For 14 crystals that contain tungsten, the table gives minimum direct gaps. The values come from rev-vdW-DF2 calculations run in CP2K 2026.2. The calculations start from structures already relaxed with r2SCAN+D3(BJ). The column of mean atomic mass is taken from the formulas alone.

\begin{tabular}{lrrr}
\hline
crystal & structure & minimum direct gap (eV) & mean atomic mass (u) \\
\hline
WMo3Te2S6 & Imm2 & 0.632 & 77 \\
WMo3Se6S2 & Cm & 1.287 & 84 \\
WTeSe & P6\_3mc & 1.291 & 130 \\
WMoSe3S & Pm & 1.263 & 91 \\
W4TeSe7 & Pm & 1.125 & 118 \\
W2SeS3 & Cm & 1.590 & 90 \\
WMo2Se6 & Cm & 1.466 & 94 \\
W2Se3S & Cm & 1.429 & 106 \\
W3TeSe2S3 & Cm & 1.077 & 104 \\
WMo3Se2S6 & Imm2 & 1.067 & 68 \\
WMoSe4 & C2/m & 1.316 & 99 \\
WMoSe2S2 & Pm & 1.139 & 84 \\
WMoS4 & P-6m2 & 1.502 & 68 \\
W2Se3S & C2/m & 1.381 & 106 \\
\hline
\end{tabular}

In this table, minimum direct gap and mean atomic mass show no clear relation. Of all entries, W2SeS3 has the largest minimum direct gap (1.590 eV) and WMo3Te2S6 the smallest (0.632 eV).